**The estimated Vickers hardness and volume per atom of crystals that contain tin from calculation**

Each row of the table is one of 6 crystals that contain tin. The columns give the estimated Vickers hardness and volume per atom. All entries were obtained with PET-MAD-S 1.6 in UPET 0.3.1.

| crystal | estimated Vickers hardness (GPa) | volume per atom (Å³) |
|---|---|---|
| GeSn (Pmma) | 3.8 | 29.1 |
| SiGe2Sn3 (Cm) | 4.1 | 28.3 |
| Si7Ge3Sn2 (Cm) | 6.5 | 22.9 |
| Si2Ge2SnC (Imm2) | 9.2 | 19.1 |
| Ge2SnN4 (I-42d) | 12.5 | 12.4 |
| Si4SnC5 (R3m) | 22.4 | 11.5 |

GeSn has the largest volume per atom of the table, 29.1 Å³. Si4SnC5 has the smallest, 11.5 Å³. The crystal ranked first by volume per atom is ranked last by estimated Vickers hardness, and so on through the whole table.